Crystals that contain zirconium, calculated minimum direct gaps

Set: 11 crystals that contain zirconium. Quantities: minimum direct gaps. Source: SCAN calculations in VASP. Structures come from an earlier relaxation with PBE. The mean atomic mass was not computed in these runs. It is set by the composition.

```
crystal           structure  mean atomic mass (u)  minimum direct gap (eV)
ZrPbSe3                P4mm                 107.1                     1.45
ZrTiSe4               P-4m2                  75.8                     0.36
PbZrO3               I4/mcm                  69.3                     2.60
ZrHfS4                   Pc                  66.3                     1.34
Zr2HfO6               P-3m1                  50.8                     4.13
Zr3HfO8               P-4m2                  48.3                     4.66
ZrHfTiO6               Imm2                  46.0                     2.10
SrZrO3     cubic perovskite                  45.4                     4.18
Zr2HfTiO8              Pmm2                  44.7                     2.63
ZrSi2PbO8              Pmmm                  40.2                     0.65
ZrTiGe2O8              Immm                  34.4                     1.78
```

The mean atomic mass and the minimum direct gap show no clear relation in this table. Of all entries, Zr3HfO8 shows the largest minimum direct gap, 4.66 eV. At the other end is ZrTiSe4, with 0.36 eV.

Mean minimum direct gap: 2.84 eV for the 8 crystals that contain oxygen, 1.05 eV for the others. ZrHfTiO6 and SrZrO3 nearly match in mean atomic mass (46.0 u, 45.4 u). In minimum direct gap they are well apart (2.10 eV, 4.18 eV). Some of these crystals exist only on paper. Whether all of them can be made is not shown by calculations like these.